**Calculated minimum optical phonon frequency, shear modulus and density of crystals that contain tantalum**

The table lists the minimum optical phonon frequency, shear modulus and density of 12 crystals that contain tantalum. All values were calculated with SevenNet-l3i5 in SevenNet 0.13.0.

```
crystal,structure,min. optical phonon at Γ (cm⁻¹),shear modulus (GPa),density (g/cm³)
Ta6AgAu,Pm-3,28.3,36.0,15.903
Ta5MoN6,P-31m,-93.8,154.4,13.840
Ta2Nb2CN3,P-6m2,79.4,119.7,11.198
Ti2Ta3NbN6,P-6m2,58.1,124.4,10.737
TaNbNi6,Pmm2,105.1,56.6,10.515
Ta3Nb4VN8,Cm,105.7,163.4,10.317
TiTa2Nb5C4,P3m1,37.2,79.0,9.031
Ta2CdO6,P4_2/mnm,39.4,69.8,8.211
ZrTa3Si8,Cm,52.5,58.7,7.688
TaSbO5,C2/m,25.7,75.8,6.425
Sc2TaNbO8,P2,115.7,64.0,5.652
Ti3TaO8,Immm,79.6,93.5,5.641
```

The highest shear modulus in the table is that of Ta3Nb4VN8, 163.4 GPa. The lowest is that of Ta6AgAu, 36.0 GPa. In this set, the density does not follow the shear modulus in any clear way. The 4 crystals that contain nitrogen have a mean shear modulus of 140.5 GPa. The others have a mean of 66.7 GPa. We report imaginary phonon frequencies as negative values. Their presence indicates that the structure does not remain stable in this form.